**Crystals of space group P4/mmm that contain platinum and their elastic constant C11 and bulk modulus**

The elastic constant C11 and bulk modulus of 11 crystals of space group P4/mmm that contain platinum were calculated with MACE-MPA-0 in MACE, and the results are collected in the following table.

| crystal | C11 (GPa) | bulk modulus (GPa) |
|---|---|---|
| Fe5Co4Pt | 279 | 206 |
| Fe6AuPt | 194 | 160 |
| ZnAlPt6 | 332 | 215 |
| Fe3Co2Pt | 275 | 192 |
| Fe2Ni9Pt | 293 | 212 |
| CoCu9Pt2 | 188 | 150 |
| In2Pt8Te | 209 | 166 |
| MnNi9Pt2 | 284 | 202 |
| TiCu9Pt2 | 184 | 143 |
| FePt2Mo | 445 | 252 |
| AlCu9Pt2 | 184 | 145 |

A higher elastic constant C11 is, for most entries, accompanied by a higher bulk modulus. MnNi9Pt2 and Fe5Co4Pt run counter to this tendency. With 284 GPa, MnNi9Pt2 has a higher elastic constant C11 than Fe5Co4Pt with 279 GPa, but a lower bulk modulus: 202 GPa compared with 206 GPa. Separating the 3 crystals that contain copper from the others gives mean bulk moduli of 146 GPa and 201 GPa, respectively. No crystal in the table exceeds the bulk modulus of FePt2Mo (252 GPa), and none falls below that of TiCu9Pt2 (143 GPa).